The table below gives Young's modulus, Poisson's ratio, elastic constant C11 and transverse speed of sound for 12 crystals that contain magnesium, all calculated with PET-OMat-S using UPET.

| crystal | structure | Young's modulus (GPa) | Poisson's ratio | C11 (GPa) | transverse speed of sound (km/s) |
|---|---|---|---|---|---|
| MgAl4CoO8 | F-43m | 243.36 | 0.28 | 261 | 5.0 |
| Mg2ZrSnS6 | R3 | 68.86 | 0.33 | 109 | 2.7 |
| Mg3As2 | P-3m1 | 57.52 | 0.32 | 98 | 2.5 |
| MgHgS2 | P4/mmm | 82.39 | 0.30 | 116 | 2.3 |
| Mg4Hg2SeS5 | P3m1 | 45.39 | 0.35 | 75 | 2.0 |
| LaMg | CsCl type | 38.63 | 0.30 | 38 | 1.9 |
| Mg3Hg | Cu3Au type | 37.46 | 0.35 | 50 | 1.6 |
| MgIn3Pt2 | R3m | 55.62 | 0.39 | 112 | 1.5 |
| MgHg5Te3Se3 | P3m1 | 34.48 | 0.34 | 55 | 1.4 |
| RbNdMgHg | F-43m | 24.98 | 0.31 | 31 | 1.3 |
| MgCd3 | P-6m2 | 20.61 | 0.41 | 46 | 1.0 |
| Mg2CdBi2 | P-3m1 | 14.77 | 0.43 | 44 | 0.9 |

Sorting by Poisson's ratio puts the crystals roughly, but not exactly, in order of falling transverse speed of sound. One exception is Mg4Hg2SeS5: its Poisson's ratio is higher than that of RbNdMgHg (0.35 against 0.31), yet its transverse speed of sound is higher (2.0 km/s against 1.3 km/s). Poisson's ratio ranges from 0.28 for MgAl4CoO8 up to 0.43 for Mg2CdBi2.